Crystals of space group Cmmm that contain fluorine and their calculated formation energy, lattice parameter c and volume per atom

For this part of the work we calculated the formation energy, lattice parameter c and volume per atom of 8 crystals of space group Cmmm that contain fluorine, using r2SCAN as implemented in the unnamed code, and the results are collected in the table below.

```
crystal,formation energy (eV/atom),c (Å),volume per atom (Å³)
MgFeF4,-3.084,3.160,11.5
FeNiF4,-2.303,3.162,11.5
CuBiF4,-1.939,3.891,15.3
AgBiF4,-2.002,3.754,18.1
AuBiF4,-1.668,3.757,19.2
Mo2P3F3,-0.933,4.014,20.2
KBiF4,-2.658,3.767,20.3
InBiF4,-2.174,3.744,21.4
```

On the whole, crystals with a larger lattice parameter c also tend to have a higher formation energy, although the trend is not without exceptions. Against this trend, KBiF4 combines a larger lattice parameter c than AgBiF4 (3.767 Å versus 3.754 Å) with a formation energy that is lower (−2.658 eV/atom versus −2.002 eV/atom).